### Table of refractive index and minimum direct gap for crystals of space group Amm2 that contain oxygen

Calculated refractive index and minimum direct gap of 7 crystals of space group Amm2 that contain oxygen. Method PBE, program Quantum ESPRESSO. Geometries come from a relaxation with PBEsol.

| crystal | long-wavelength refractive index | minimum direct gap (eV) |
|---|---|---|
| RbNbO3 | 2.30 | 3.02 |
| KNbO3 | 2.34 | 2.83 |
| CaTiO3 | 2.38 | 2.86 |
| BaTiO3 | 2.44 | 2.55 |
| BaSrTi2O6 | 2.46 | 2.32 |
| SrTiO3 | 2.47 | 2.34 |
| PbTiO3 | 2.71 | 2.32 |

The highest refractive index belongs to PbTiO3 at 2.71, the lowest refractive index to RbNbO3 at 2.30. Mostly, a crystal with a larger minimum direct gap has a lower refractive index. Against the trend, CaTiO3 has a larger minimum direct gap than KNbO3, 2.86 eV against 2.83 eV, while its refractive index of 2.38 is higher than the 2.34 of KNbO3. With one element replaced down its group (CaTiO3 2.38, SrTiO3 2.47, BaTiO3 2.44), refractive index does not change in one direction.